The following table collects calculated minimum direct gaps for 12 crystals that contain phosphorus. We obtain them with B3LYP in VASP. The crystal structures come from an earlier relaxation with PBEsol. The mean atomic mass in the table follows from the formula rather than from the calculations.

| crystal | structure | mean atomic mass (u) | minimum direct gap (eV) |
|---|---|---|---|
| Al2AsP | P-4m2 | 39.96 | 2.8 |
| K4ZnP2 | R-3m | 40.53 | 2.2 |
| BiPO4 | P2_1/c | 50.66 | 5.8 |
| AlInP2 | R3m | 50.94 | 2.8 |
| Al2SbP | P-4m2 | 51.67 | 1.9 |
| Ga2AsP | P-4m2 | 61.34 | 2.3 |
| AlInAsP | Pmn2_1 | 61.92 | 2.1 |
| CaCd2P2 | P-3m1 | 65.37 | 2.2 |
| GaIn3P4 | Amm2 | 67.26 | 1.8 |
| In3P2N | P3m1 | 70.07 | 0.4 |
| In2AsP | R3m | 83.88 | 1.0 |
| In2AsP | P-4m2 | 83.88 | 1.2 |

The minimum direct gap ranges from 0.4 eV for In3P2N to 5.8 eV for BiPO4. When we move to crystals whose minimum direct gap is larger, the mean atomic mass mostly becomes lower. Compare CaCd2P2 with Al2SbP: the minimum direct gap is 2.2 eV for CaCd2P2 and 1.9 eV for Al2SbP, while the mean atomic mass is 65.37 u and 51.67 u. So the crystal with the larger minimum direct gap here has the higher mean atomic mass.